The maximum gap near the Fermi level, outward shift of the neighbours, defect formation energy and maximum shift of a host atom of point defects in crystals that contain indium

This table brings together 10 point defects in crystals that contain indium and reports their maximum gap near the Fermi level, outward shift of the neighbours, defect formation energy and maximum shift of a host atom, which we compute with PBEsol in VASP.

| crystal | crystal structure | defect | max. gap near the Fermi level (eV) | mean outward shift of neighbours (Å) | defect formation energy (eV) | max. shift of a host atom (Å) |
|---|---|---|---|---|---|---|
| AlGa2InO6 | R3 | Al-on-Ga antisite (site 1 of 2), cell of 40 atoms | 2.665 | -0.052 | -2.8 | 0.063 |
| MgAlInO4 | R3m | Al-on-In antisite, cell of 28 atoms | 2.493 | -0.175 | -2.8 | 0.185 |
| InAlN2 | R3m | Al-on-In antisite, cell of 28 atoms | 1.060 | -0.203 | -3.3 | 0.224 |
| AlInCdO4 | R3m | Al-on-In antisite, cell of 28 atoms | 0.963 | -0.181 | -2.8 | 0.195 |
| Al3In2As3P2 | R3m | P-on-As antisite (site 2 of 3), cell of 30 atoms | 0.881 | -0.062 | -0.1 | 0.063 |
| AlIn2N3 | Imm2 | Al-on-In antisite, cell of 30 atoms | 0.697 | -0.210 | -2.7 | 0.222 |
| Al3InSb4 | Amm2 | In vacancy, cell of 31 atoms | 0.579 | -0.444 | 2.3 | 0.498 |
| Sc3InN4 | I4/mmm | In vacancy, cell of 31 atoms | 0.493 | 0.065 | 4.6 | 0.071 |
| GaInN2 | P3m1 | Ga-on-In antisite (site 3 of 3), cell of 36 atoms | 0.323 | -0.162 | -1.4 | 0.194 |
| InB4Sb4P | I-4 | Sb vacancy, cell of 29 atoms | 0.264 | 0.005 | 1.4 | 2.397 |

The In vacancy in Sc3InN4 has the highest defect formation energy in the table, 4.6 eV, and the Al-on-In antisite in InAlN2 the lowest, -3.3 eV. A larger maximum gap near the Fermi level usually goes with a lower defect formation energy, although the trend is not strict.

The Al-on-Ga antisite in AlGa2InO6 and the Al-on-In antisite in InAlN2 run against this trend: the Al-on-Ga antisite in AlGa2InO6 has the larger maximum gap near the Fermi level (2.665 eV against 1.060 eV), yet its defect formation energy is higher, -2.8 eV against -3.3 eV. A mean defect formation energy of -1.7 eV characterizes the 7 crystals that contain aluminium, while the remaining crystals average 1.5 eV. The defects are neutral, and their energies refer to atoms exchanged with the pure elements.